Calculated with PBE in the unnamed plane-wave code, the gap between filled and empty levels and outward shift of the neighbours of 12 point defects in crystals that contain chlorine are set out below.

\begin{tabular}{lrrrr}
\hline
crystal & crystal structure & defect & gap between filled and empty levels (eV) & mean outward shift of neighbours (Å) \\
\hline
Cu3TeS3Cl & R3m & Te vacancy, cell of 31 atoms & 0.00 & -0.187 \\
FeH4Cl2O2 & C2/m & Fe vacancy, cell of 35 atoms & 0.00 & 0.111 \\
LiAgCl2 & Pmn2\_1 & Ag vacancy, +0.5\% biaxial strain in the (001) plane, cell of 31 atoms & 0.00 & 0.035 \\
CaClF & P4/nmm & Ca vacancy, cell of 47 atoms & 0.00 & 0.207 \\
Cs2Tl2Cl3F3 & R3m & Cl vacancy, cell of 29 atoms & 0.11 & -0.121 \\
Cs2Rb2BrCl3 & Pmm2 & Cl vacancy (next to 2 Br, 4 Cl, 4 Cs and 4 Rb), +0.8\% biaxial strain in the (100) plane, cell of 31 atoms & 0.13 & 0.019 \\
CoCl2 & – & Co-on-Cl antisite, sheet, cell of 36 atoms & 0.13 & -0.064 \\
KSn2Cl5 & I4/mcm & Cl vacancy (1-fold site), cell of 31 atoms & 0.47 & -0.514 \\
Ba2BiSbCl2O4 & Amm2 & O vacancy, cell of 29 atoms & 1.74 & -0.144 \\
TiGaCl6 & – & Ti vacancy, sheet, cell of 31 atoms & 1.96 & 0.245 \\
Ba3CaCl4F4 & I4mm & Ba vacancy (site 1 of 2), cell of 23 atoms & 2.29 & 0.387 \\
RbTl5BrCl5 & Pmmm & Br-on-Cl antisite (site 1 of 3), cell of 24 atoms & 2.58 & 0.066 \\
\hline
\end{tabular}

The largest outward shift of the neighbours in the table belongs to the Ba vacancy in Ba3CaCl4F4, at 0.387 Å, and the smallest to the Cl vacancy in KSn2Cl5, at -0.514 Å. There is no evident connection here between gap between filled and empty levels and outward shift of the neighbours. Taking the 3 crystals that contain fluorine separately gives a mean outward shift of the neighbours of 0.158 Å, while the remaining crystals average -0.048 Å.